This table gives the work function and density of states near the Fermi level of 12 films that contain silicon. The values come from r2SCAN calculations run in GPAW 26.7.0. The crystal structures had been relaxed with PBEsol before these calculations.

| crystal | crystal structure | film | work function (eV) | DOS within 0.2 eV of the Fermi level (states/eV per atom) |
|---|---|---|---|---|
| HfSi(100) | Pnma | 3.4 Å | 3.103 | 0.7 |
| ZrTiSi2(100) | Pmn2_1 | 3.7 Å | 4.038 | 0.6 |
| TiSiGe(100) | C2/m | 13.7 Å | 4.212 | 0.3 |
| WMoSi4(100) | Cmmm | 9.1 Å | 4.245 | 0.4 |
| Hf5Si2Ge3Te5(100) | – | 10 Å, Si at the surface | 4.481 | 0.3 |
| TiSi2(001) | Cmcm | 8.9 Å | 4.565 | 0.3 |
| WSi2(001) | I4/mmm | 15.6 Å | 4.593 | 0.3 |
| NiPdSi2(001) | P2_1/m | 5.8 Å | 4.636 | 0.5 |
| ZrCuSiP(100) | P4/nmm | 5.3 Å | 4.671 | 0.7 |
| PdPtSiGe(010) | P2_1/m | 3.6 Å | 4.842 | 0.6 |
| WSiGe(100) | I4mm | 8.1 Å | 4.947 | 0.5 |
| SiC3N4(010) | – | 11 Å, Si at the surface | 5.373 | 0.2 |

No clear link between the density of states near the Fermi level and the work function appears in these data. The work function ranges from 3.103 eV for HfSi(100) to 5.373 eV for SiC3N4(010).